Computed defect formation energy and maximum gap near the Fermi level of point defects in crystals that contain selenium

For 12 point defects in crystals that contain selenium, the defect formation energy and maximum gap near the Fermi level given here were obtained from calculations with PBEsol, performed in VASP 6.6.1.

| crystal | crystal structure | defect | defect formation energy (eV) | max. gap near the Fermi level (eV) |
|---|---|---|---|---|
| MnSe | Immm | N interstitial, +2% biaxial strain in the (11-20) plane, cell of 37 atoms | 1.19 | 0.23 |
| Bi3SbTe4Se2 | – | Te vacancy (next to 1 Bi and 2 Sb), sheet, cell of 19 atoms | 1.26 | 0.38 |
| Zn6TeSeS4 | P3m1 | Te-on-Zn antisite (site 4 of 6), cell of 36 atoms | 3.36 | 0.42 |
| Cd5Te4Se | R3m | Te interstitial, cell of 31 atoms | 1.36 | 0.57 |
| CdSe2 | Pa-3 | O interstitial, cell of 25 atoms | -0.32 | 0.63 |
| Cd2SeS | P3m1 | S-on-Se antisite (site 2 of 2), cell of 32 atoms | -0.14 | 0.65 |
| Zn4CdSe5 | R3m | Cd-on-Zn antisite (site 2 of 4), cell of 30 atoms | 0.28 | 0.81 |
| BaSe | rock salt | H interstitial, cell of 33 atoms | 1.57 | 0.95 |
| CdSe | Cmc2_1 | Se vacancy, −0.8% biaxial strain in the (11-20) plane, cell of 31 atoms | 1.41 | 1.29 |
| Cd3SeS2 | Cm | Se vacancy (site 2 of 2), cell of 35 atoms | 2.41 | 1.44 |
| MgCd5Se3S3 | Pm | Se vacancy (next to 4 Cd), cell of 23 atoms | 2.63 | 1.45 |
| ZnBeSe2 | R3m | Be-on-Zn antisite, cell of 28 atoms | -0.38 | 2.35 |

The largest maximum gap near the Fermi level in the table belongs to the Be-on-Zn antisite in ZnBeSe2, with 2.35 eV. The smallest maximum gap near the Fermi level is that of the N interstitial in MnSe, with 0.23 eV. Within this table, the maximum gap near the Fermi level and the defect formation energy show no clear relation to each other. Taken as a group, the 3 crystals that contain tellurium reach a mean maximum gap near the Fermi level of 0.46 eV. The mean for the rest of the table is 1.09 eV. Energies are given for neutral defects, with the pure elements serving as the reference for atoms added or removed.